Calculated formation energy, mean nearest-neighbour distance, lattice parameter b and density for crystals of space group Pm that contain arsenic

The formation energy, mean nearest-neighbour distance, lattice parameter b and density given here for 8 crystals of space group Pm that contain arsenic are results of LDA calculations carried out with VASP 6.6.1.

```
crystal,formation energy (eV/atom),mean nearest-neighbour distance (Å),b (Å),density (g/cm³)
Si5SnAs8,0.15,2.3747,3.68,4.43
In7BAs2P6,-0.11,2.3872,4.05,5.07
Al2InSbAs4,-0.14,2.4920,4.09,4.81
Al2Ga2In4Sb3As5,-0.17,2.5413,4.24,5.33
GaIn5As5P,-0.22,2.5254,4.19,5.57
GaIn7As2P6,-0.22,2.4878,4.12,5.07
AlIn7As2P6,-0.25,2.4904,4.13,4.88
Ga2AsP,-0.36,2.3597,3.89,4.89
```

A lattice parameter b of 4.24 Å is calculated for Al2Ga2In4Sb3As5, the largest value in the table. The smallest, 3.68 Å, belongs to Si5SnAs8. The lattice parameter b mostly increases along with the mean nearest-neighbour distance. This does not hold for Si5SnAs8 and Ga2AsP. The mean nearest-neighbour distance of Si5SnAs8 is larger, 2.3747 Å against 2.3597 Å, while its lattice parameter b is smaller, 3.68 Å against 3.89 Å. Averaged over the 3 crystals that contain aluminium, the lattice parameter b is 4.15 Å. Over the other crystals it is 3.99 Å.